**Table of densities of states near the Fermi level for crystals of three elements**

For 11 crystals of three elements, I calculated the densities of states near the Fermi level with PBEsol in CP2K 2026.2, and the results are in the table below. All structures had been relaxed beforehand with rev-vdW-DF2. The mean atomic mass in the table is not a calculated result. It follows directly from the formula.

\begin{tabular}{lrrr}
\hline
crystal & structure & DOS within 0.2 eV of the Fermi level (states/eV per atom) & mean atomic mass (u) \\
\hline
TaPtS4 & P2/m & 0.54 & 84.0 \\
TaWSe4 & P-6m2 & 0.44 & 113.4 \\
VGe2Sb & R3m & 0.79 & 79.5 \\
Cr2TeSe & P4mm & 0.72 & 77.6 \\
ReWS4 & P-6m2 & 0.60 & 83.0 \\
TaMoTe4 & P-6m2 & 0.56 & 131.2 \\
NbPtS4 & P2/m & 0.58 & 69.4 \\
VWS4 & P-6m2 & 0.33 & 60.5 \\
NbPtTe4 & P2/m & 0.64 & 133.1 \\
TiWSe4 & P-6m2 & 0.25 & 91.3 \\
NbFeSe4 & P2/m & 0.65 & 77.4 \\
\hline
\end{tabular}

VGe2Sb has the highest density of states near the Fermi level in the table, at 0.79 states/eV per atom, and TiWSe4 the lowest, at 0.25 states/eV per atom. Between the mean atomic mass and the density of states near the Fermi level there is no clear connection in these results. The 4 crystals that contain tungsten have a mean density of states near the Fermi level of 0.41 states/eV per atom, and the others one of 0.64 states/eV per atom.